## Longitudinal speed of sound, elastic constant C33 and elastic constant C11 across crystals that contain gallium, as calculated

For 14 crystals that contain gallium, the longitudinal speed of sound, elastic constant C33 and elastic constant C11 were calculated with PBEsol in the unnamed code, and the table gathers the results.

| crystal | structure | longitudinal speed of sound (km/s) | C33 (GPa) | C11 (GPa) |
|---|---|---|---|---|
| GaTlTe2 | I4/mcm | 2.607 | 69.9 | 42.6 |
| CaLiGa | P-6m2 | 4.009 | 35.1 | 61.0 |
| Ga2InSb3 | I-4m2 | 3.832 | 72.9 | 86.0 |
| GaIn5SbAs5 | P3m1 | 3.965 | 110.2 | 89.0 |
| AlGa2In3As6 | P3m1 | 4.417 | 128.1 | 104.0 |
| Al2GaIn2As5 | R3m | 4.728 | 125.5 | 113.9 |
| Al4GaAs5 | R3m | 5.582 | 141.0 | 133.0 |
| YGa2 | P6/mmm | 5.050 | 96.0 | 190.6 |
| GaIn5N6 | P31m | 5.702 | 242.2 | 229.3 |
| SrGa2Pt3 | P6/mmm | 4.354 | 278.0 | 229.4 |
| Zr2GaC | P6_3/mmc | 6.294 | 236.0 | 280.1 |
| YGaO3 | R32 | 6.723 | 216.3 | 290.5 |
| Sc2AlGaO6 | R3 | 8.530 | 302.1 | 357.9 |
| Sc2GaN3 | P4/mmm | 8.840 | 373.7 | 426.4 |

GaTlTe2 has the lowest longitudinal speed of sound in the set, 2.607 km/s, while that of Sc2GaN3 is the highest, at 8.840 km/s. Crystals with a higher elastic constant C11 tend to have a higher longitudinal speed of sound as well. One pair that goes against it is SrGa2Pt3 and Al4GaAs5. Although SrGa2Pt3 has the higher elastic constant C11, 229.4 GPa compared with 133.0 GPa, its longitudinal speed of sound of 4.354 km/s is lower than the 5.582 km/s of Al4GaAs5. Calculations of this kind do not show whether all of these crystals can be made. Some of them exist only on paper.